Density and mean nearest-neighbour distance of crystals of two elements

All density and mean nearest-neighbour distance values in the following table come from AM05 calculations in SIESTA 5.4.2. The table covers 14 crystals of two elements.

| crystal | structure | density (g/cm³) | mean nearest-neighbour distance (Å) |
|---|---|---|---|
| LaBi3 | Cu3Au type | 10.27 | 3.5244 |
| YMg | CsCl type | 3.51 | 3.2652 |
| BaCl2 | fluorite | 3.54 | 3.1657 |
| PbSe | NiAs type | 8.03 | 3.0976 |
| LiSc | P4/mmm | 2.01 | 2.9747 |
| HfW | P4/mmm | 16.55 | 2.7837 |
| CdSe | zinc blende | 5.47 | 2.6622 |
| PtRu | CsCl type | 17.00 | 2.6587 |
| Cu3Au | Cu3Au type | 12.58 | 2.6249 |
| NiTe2 | CdI2 type | 7.79 | 2.5803 |
| Au2Se | Pn-3m | 8.93 | 2.4263 |
| MoC | rock salt | 8.82 | 2.1663 |
| HfO2 | I4_1/amd | 8.38 | 2.0538 |
| Nb2O5 | C2/m | 4.51 | 1.8662 |

Of all entries, PtRu has the highest density, at 17.00 g/cm³, and LiSc the lowest, at 2.01 g/cm³. Sorting the table by density does not bring the mean nearest-neighbour distance values into any recognizable order.